Films that contain silicon: minimum direct gap and electron affinity

Listed are 11 films that contain silicon with their minimum direct gap and electron affinity, as calculated with LDA in CP2K.

```json
[
  {"crystal": "SiO2(100)", "crystal structure": "rutile", "film": "6.4 Å", "minimum direct gap (eV)": 4.94, "electron affinity (eV)": 4.31},
  {"crystal": "MgSiO3(001)", "crystal structure": "Pnma", "film": "9.5 Å", "minimum direct gap (eV)": 3.63, "electron affinity (eV)": 3.56},
  {"crystal": "SiGeO4(001)", "crystal structure": "P2_1/c", "film": "7.0 Å", "minimum direct gap (eV)": 3.01, "electron affinity (eV)": 4.43},
  {"crystal": "SiC(110)", "crystal structure": "zinc blende", "film": "4.6 Å, H-capped", "minimum direct gap (eV)": 2.95, "electron affinity (eV)": 2.62},
  {"crystal": "SiGe(11-20)", "crystal structure": "wurtzite", "film": "7.8 Å, H-capped", "minimum direct gap (eV)": 2.27, "electron affinity (eV)": 2.90},
  {"crystal": "Si2Ge(11-20)", "crystal structure": "P3m1", "film": "3.9 Å, H-capped", "minimum direct gap (eV)": 2.16, "electron affinity (eV)": 2.75},
  {"crystal": "SiGe5(100)", "crystal structure": "Imm2", "film": "4.0 Å, H-capped", "minimum direct gap (eV)": 2.15, "electron affinity (eV)": 2.49},
  {"crystal": "Si5SnC6(10-10)", "crystal structure": "P31m", "film": "14.3 Å", "minimum direct gap (eV)": 2.12, "electron affinity (eV)": 4.21},
  {"crystal": "Si3Ge(100)", "crystal structure": "Pmn2_1", "film": "5.8 Å, H-capped", "minimum direct gap (eV)": 1.47, "electron affinity (eV)": 3.21},
  {"crystal": "TiSiO4(100)", "crystal structure": "Cmmm", "film": "12.6 Å", "minimum direct gap (eV)": 1.10, "electron affinity (eV)": 6.79},
  {"crystal": "SnSiO4(100)", "crystal structure": "Pmn2_1", "film": "7.4 Å", "minimum direct gap (eV)": 0.54, "electron affinity (eV)": 6.20}
]
```

Across the table, minimum direct gap does not follow electron affinity in any evident way. The largest minimum direct gap, 4.94 eV, belongs to SiO2(100), the smallest, 0.54 eV, to SnSiO4(100).